# Computed density of states near the Fermi level, surface energy and work function for films with (010) faces

The density of states near the Fermi level, surface energy and work function in this table came from PBEsol calculations run in GPAW 26.7.0, one for each of the 9 films with (010) faces.

| crystal | crystal structure | film | DOS within 0.2 eV of the Fermi level (states/eV per atom) | surface energy (J/m²) | work function (eV) |
|---|---|---|---|---|---|
| TiNbGe2(010) | Cmmm | 9.4 Å | 0.672 | 1.249 | 3.833 |
| Pt2Mo(010) | Immm | 3.9 Å | 1.369 | 2.998 | 5.614 |
| Zn2Al3(010) | Immm | 21.3 Å | 0.361 | 1.054 | 4.106 |
| Ti5VC6(010) | C2/m | 9.0 Å | 0.427 | 3.872 | 3.724 |
| AgAuPt2(010) | C2/m | 5.6 Å | 0.856 | 1.832 | 5.103 |
| FeCo(010) | Cmmm | 16.0 Å | 0.945 | 2.646 | 5.052 |
| W3Mo(010) | P2_1/m | 8.9 Å | 0.745 | 3.453 | 4.892 |
| HfNi(010) | Cmcm | 14.6 Å | 0.748 | 1.903 | 3.943 |
| PtIrSiGe(010) | P2_1/m | 3.6 Å | 0.451 | 1.409 | 4.644 |

We saw work function follow density of states near the Fermi level in the main, so that a higher density of states near the Fermi level usually went with a larger work function. One exception was TiNbGe2(010) against Zn2Al3(010). TiNbGe2(010) had the higher density of states near the Fermi level (0.672 states/eV per atom against 0.361 states/eV per atom), yet its work function was smaller, 3.833 eV against 4.106 eV. Another case like that was HfNi(010) versus PtIrSiGe(010). The density of states near the Fermi level of HfNi(010) came out at 0.748 states/eV per atom and that of PtIrSiGe(010) at 0.451 states/eV per atom, so HfNi(010) was ahead there, but the work function of HfNi(010) was smaller at 3.943 eV, compared with 4.644 eV for PtIrSiGe(010). Of all the crystals, Pt2Mo(010) had the highest density of states near the Fermi level, 1.369 states/eV per atom, and Zn2Al3(010) had the lowest density of states near the Fermi level, 0.361 states/eV per atom.